**Calculated volume per atom and degree of spin polarisation near the Fermi level of crystals of space group P4/mmm**

Each row of the table is one of 6 crystals of space group P4/mmm. The columns give the volume per atom and degree of spin polarisation near the Fermi level. All entries were obtained with PBEsol in GPAW 26.7.0.

```
crystal  volume per atom (Å³)  degree of spin polarisation (%)
FePdPt2                  14.3                               42
Ti2CoMo                  14.0                                4
KVO2                     12.4                              100
Ni3Pt                    11.7                               67
Ga2Fe6C                  11.0                               64
Co7Ru                    10.7                               27
```

The highest degree of spin polarisation near the Fermi level in the table belongs to KVO2, with 100 %. The lowest belongs to Ti2CoMo, with 4 %. Sorting the crystals by volume per atom does not put them in any clear order of degree of spin polarisation near the Fermi level.